Results for crystals of space group Immm that contain oxygen: bulk modulus, volume per atom and density

The table below lists the bulk modulus, volume per atom and density of 7 crystals of space group Immm that contain oxygen, which I calculated with SevenNet-l3i5 in SevenNet. The mean atomic mass did not need a calculation and simply followed from the chemical formula.

| crystal | bulk modulus (GPa) | mean atomic mass (u) | volume per atom (Å³) | density (g/cm³) |
|---|---|---|---|---|
| CaHf4Zn2SnO12 | 174.54 | 59.77 | 12.548 | 7.91 |
| Hf2SiGeO8 | 224.94 | 48.81 | 10.764 | 7.53 |
| HfGeSn2O8 | 183.73 | 51.38 | 11.974 | 7.13 |
| SiGeSn2O8 | 206.95 | 38.84 | 10.650 | 6.06 |
| ZrSi2SnO8 | 228.39 | 32.84 | 10.424 | 5.23 |
| Ti2SiGeO8 | 220.84 | 27.04 | 9.784 | 4.59 |
| Mg5Zn2O7 | 151.32 | 26.02 | 9.811 | 4.40 |

In terms of bulk modulus, ZrSi2SnO8 was at the top with 228.39 GPa and Mg5Zn2O7 at the bottom with 151.32 GPa. I could not see any clear link between the volume per atom and the bulk modulus in these results.

The calculations did not establish that every crystal here can be made. Several are known only on paper.